# Calculated density of states near the Fermi level and work function of films with (100) faces

We calculated the density of states near the Fermi level and work function of 13 films with (100) faces with PBE, using VASP 6.6.1, and the results are given below. Structural relaxation had been done separately, with PBEsol.

```
crystal,crystal structure,film,DOS within 0.2 eV of the Fermi level (states/eV per atom),work function (eV)
CaNiGeH(100),P4/nmm,7.9 Å,0.199,3.22
CoNiSi4(100),C2/m,12.3 Å,0.259,4.89
HfNiSi2(100),Pmn2_1,7.7 Å,0.380,4.12
PdPtGe2(100),Pmn2_1,7.3 Å,0.431,4.59
VO2(100),rutile,11.3 Å,0.443,5.73
TiPtSi2(100),Pmn2_1,8.0 Å,0.495,4.38
TiSiGe(100),C2/c,8.5 Å,0.499,4.19
Ti2CoIrSi4(100),–,"8 Å, Co at the surface",0.655,4.63
TiMo6(100),C2/m,8.9 Å,0.735,4.03
Mn3AsP2(100),–,"8 Å, As at the surface",0.774,4.65
HfTiN(100),Pmn2_1,6.2 Å,0.989,3.20
ZrTaCu(100),I4mm,8.6 Å,1.008,3.84
Fe3CoRu(100),–,"11 Å, Ru at the surface",1.176,4.70
```

Across the table, the work function gave no clear indication of the density of states near the Fermi level. Of all entries, the work function was largest for VO2(100) (5.73 eV) and smallest for HfTiN(100) (3.20 eV).